## Results for crystals of space group Cmmm: volume per atom and degree of spin polarisation near the Fermi level

Listed below are 10 crystals of space group Cmmm together with their volume per atom and degree of spin polarisation near the Fermi level. These values were obtained from PBE calculations in the unnamed code.

```
crystal     volume per atom (Å³)  degree of spin polarisation (%)
Co3Ni2Ru5                 12.319                              4.7
VWS4                      18.137                             13.7
VWSe4                     21.276                             15.5
MnW                       13.904                             38.7
TaMn                      14.726                             39.6
NbMn                      14.626                             42.2
Fe5Pt                     12.625                             49.8
CsRbFe4As4                21.525                             71.9
Fe3Co2Pt                  12.490                             73.2
Co3Ni2Pd5                 13.307                             79.1
```

Within this set of crystals, the volume per atom shows no evident dependence on the degree of spin polarisation near the Fermi level. For CsRbFe4As4 and Fe3Co2Pt, the degree of spin polarisation near the Fermi level differs only slightly (71.9 % against 73.2 %), whereas the volume per atom differs markedly (21.525 Å³ against 12.490 Å³).